## Crystals that contain tin: volume per atom, shear modulus and formation energy

For 11 crystals that contain tin, the volume per atom, shear modulus and formation energy given here were computed at the SevenNet-0 level using SevenNet. The mean atomic mass is not a calculated result but follows directly from the chemical formula.

| crystal | structure | mean atomic mass (u) | volume per atom (Å³) | shear modulus (GPa) | formation energy (eV/atom) |
|---|---|---|---|---|---|
| Ba2NbSnO6 | P4/mmm | 58.2 | 14.79 | 72 | -2.520 |
| BaHfSnPbO6 | P4/mmm | 73.8 | 14.50 | 82 | -2.407 |
| SiGeSn2O8 | Cmm2 | 38.8 | 10.65 | 105 | -1.845 |
| SnO2 | Pbca | 50.2 | 13.19 | 62 | -1.638 |
| SrCa5GeSnO2 | Amm2 | 51.1 | 22.89 | 30 | -1.605 |
| CdSnO3 | R3c | 55.8 | 13.02 | 63 | -1.446 |
| ZnGeSnO4 | Imma | 45.8 | 13.39 | 37 | -1.262 |
| Mg2SiSnN4 | P2_1 | 31.4 | 12.49 | 71 | -0.775 |
| PtSnS4 | Imma | 73.7 | 23.22 | 15 | -0.331 |
| V6SnSb | Pm-3 | 68.3 | 15.18 | 46 | -0.103 |
| Si6Ge4SnC | Cm | 49.1 | 20.23 | 25 | 0.178 |

There is a general tendency for the volume per atom to decrease as the shear modulus increases, with some departures from it. The trend does not hold for Ba2NbSnO6 and SnO2. Although the shear modulus of Ba2NbSnO6 is higher (72 GPa compared with 62 GPa), its volume per atom of 14.79 Å³ is larger than the 13.19 Å³ of SnO2. Of the crystals in the table, 7 contain oxygen. Their mean shear modulus is 64 GPa, while that of the rest is 39 GPa. Among the crystals listed, SiGeSn2O8 has the highest shear modulus, at 105 GPa, while PtSnS4 has the lowest, at 15 GPa.